Table of degree of spin polarisation near the Fermi level and density of states near the Fermi level for crystals that contain gold

The following table gives degree of spin polarisation near the Fermi level and density of states near the Fermi level for 6 crystals that contain gold, as calculated by FLEUR at the LDA (VWN) level. Crystal structures were relaxed with LDA before these calculations. The mean atomic mass listed for each crystal follows directly from its formula.

| crystal | structure | degree of spin polarisation (%) | DOS within 0.2 eV of the Fermi level (states/eV per atom) | mean atomic mass (u) |
|---|---|---|---|---|
| TiMn2AuO4 | Pmmm | 61.4 | 0.229 | 52.34 |
| Mn2AuPd | Heusler | 54.5 | 0.694 | 103.32 |
| VMn2AuO4 | Pmmm | 38.9 | 0.512 | 52.72 |
| NiAu2Pt | P-6m2 | 48.4 | 0.976 | 161.93 |
| Mn2NiAuO4 | Pmmm | 17.1 | 0.499 | 53.69 |
| Mn2CoAuO4 | Pmmm | 26.2 | 0.413 | 53.72 |

The highest degree of spin polarisation near the Fermi level in the table is that of TiMn2AuO4 (61.4 %), the lowest that of Mn2NiAuO4 (17.1 %). There is no evident relation between mean atomic mass and degree of spin polarisation near the Fermi level among these crystals.